Minimum direct gap and effective electron mass of crystals that contain tin

This report covers 12 crystals that contain tin. Their minimum direct gap and effective electron mass were obtained from PBEsol calculations carried out with VASP 6.6.1. Before these calculations, the structures had already been relaxed with PBE.

```
crystal     structure  minimum direct gap (eV)  electron mass (mₑ)
BaCaSn2O6      P4/mmm                      0.9                0.17
BaSr2Sn3O9      P-3m1                      1.0                0.17
Ge5SnN8            Pm                      1.3                0.20
HfGeSn2O8        Imm2                      1.4                0.24
Ti2Sn3O10     P-42_1m                      1.4                0.37
Si2SnCO8         Cmmm                      1.9                0.32
SrCaSn2O6      P4/mmm                      2.1                0.19
Mg2SiSnN4         I-4                      2.3                0.25
HfSnPb2O6      P4/mmm                      2.4                0.29
HfSi2SnO8       I-4m2                      2.5                0.40
Ba3ZrSn2O9      P-3m1                      2.6                0.31
Sr2ZrSnO6        C2/m                      3.8                0.49
```

The minimum direct gap spans the range from 0.9 eV for BaCaSn2O6 to 3.8 eV for Sr2ZrSnO6. A larger effective electron mass is usually found in the crystals with a larger minimum direct gap, although not in every case. The tendency does not hold for Mg2SiSnN4 and Ti2Sn3O10. The minimum direct gap of Mg2SiSnN4 is larger, 2.3 eV compared with 1.4 eV, but its effective electron mass, 0.25 mₑ, is smaller than that of Ti2Sn3O10, 0.37 mₑ.

These results do not establish that all of the crystals can be made. Some of them have so far existed only on paper.